### Computed volume per atom and formation energy for crystals of space group P-6m2

We calculate the volume per atom and formation energy of 9 crystals of space group P-6m2 with PET-OMat-S, using UPET, and collect the results in the table below.

| crystal | volume per atom (Å³) | formation energy (eV/atom) |
|---|---|---|
| InBC | 12.4 | 0.41 |
| Sc2CoSiN4 | 11.5 | -0.79 |
| Mn4Sb3As | 19.1 | -0.07 |
| TiWN2 | 10.1 | -1.07 |
| InAgAu4 | 18.9 | -0.07 |
| InCuAg | 17.7 | 0.08 |
| BaAlPt | 27.7 | -0.73 |
| ZrTiCrC | 14.5 | -0.17 |
| RbTiPBr2 | 30.4 | -1.08 |

With 30.4 Å³, RbTiPBr2 tops the table in volume per atom, and TiWN2 comes last with 10.1 Å³. Across the table, the volume per atom does not follow the formation energy in any clear way. The volume per atom separates TiWN2 (10.1 Å³) clearly from RbTiPBr2 (30.4 Å³), even though their values of formation energy are nearly equal at -1.07 eV/atom and -1.08 eV/atom.